Calculations with r2SCAN+rVV10 in the unnamed code supply the volumes per atom of the 9 crystals with the cubic perovskite structure shown below. The column of mean atomic mass is derived from the chemical formulae rather than from the calculations.

```
crystal  mean atomic mass (u)  volume per atom (Å³)
BaTiO3                     47                  12.6
AgHgF3                     73                  17.4
MgSiS3                     30                  18.5
LaAlS3                     52                  20.1
CaCuI3                     97                  32.4
NaHgBr3                    93                  33.2
CaAgI3                    106                  37.2
RbCdI3                    116                  41.0
NaHgI3                    121                  41.3
```

The volume per atom generally increases with the mean atomic mass. Where the mean atomic mass is higher, the volume per atom is for the most part larger too. An exception is found in BaTiO3 and MgSiS3. The mean atomic mass of BaTiO3 is higher (47 u against 30 u), but its volume per atom, at 12.6 Å³, is smaller than that of MgSiS3, at 18.5 Å³. Of the crystals in the table, NaHgI3 has the largest volume per atom, at 41.3 Å³, and BaTiO3 the smallest, at 12.6 Å³. The mean volume per atom is 38.0 Å³ for the 4 crystals that contain iodine, as against 20.4 Å³ for the rest of the table.